## Band gaps of crystals of two elements

For 10 crystals of two elements, the band gaps were computed at the PBE level in GPAW 26.7.0 and are listed here. The structures used here had been relaxed beforehand with PBEsol. Unlike the other columns, the mean atomic mass followed directly from the formula.

<table>
<tr><th>crystal</th><th>structure</th><th>band gap (eV)</th><th>mean atomic mass (u)</th></tr>
<tr><td>Cu3Sn</td><td>P6_3/mmc</td><td>0.0</td><td>77</td></tr>
<tr><td>PtO2</td><td>rutile</td><td>0.0</td><td>76</td></tr>
<tr><td>SrHg</td><td>CsCl type</td><td>0.0</td><td>144</td></tr>
<tr><td>WO3</td><td>Imma</td><td>0.7</td><td>58</td></tr>
<tr><td>WSe3</td><td>P2_1/c</td><td>0.3</td><td>105</td></tr>
<tr><td>WSe3</td><td>Imma</td><td>0.0</td><td>105</td></tr>
<tr><td>MnO2</td><td>Pnma</td><td>0.5</td><td>29</td></tr>
<tr><td>HfH2</td><td>I4/mmm</td><td>0.0</td><td>60</td></tr>
<tr><td>TiS2</td><td>I-42d</td><td>1.4</td><td>37</td></tr>
<tr><td>SiGe</td><td>Pm</td><td>0.4</td><td>50</td></tr>
</table>

In most cases, the crystals with the higher mean atomic mass showed the smaller band gap. The trend did not hold for WSe3 (P2_1/c) and HfH2: WSe3 (P2_1/c) had the higher mean atomic mass (105 u, against 60 u for HfH2), but its band gap, 0.3 eV, was larger than that of HfH2, 0.0 eV.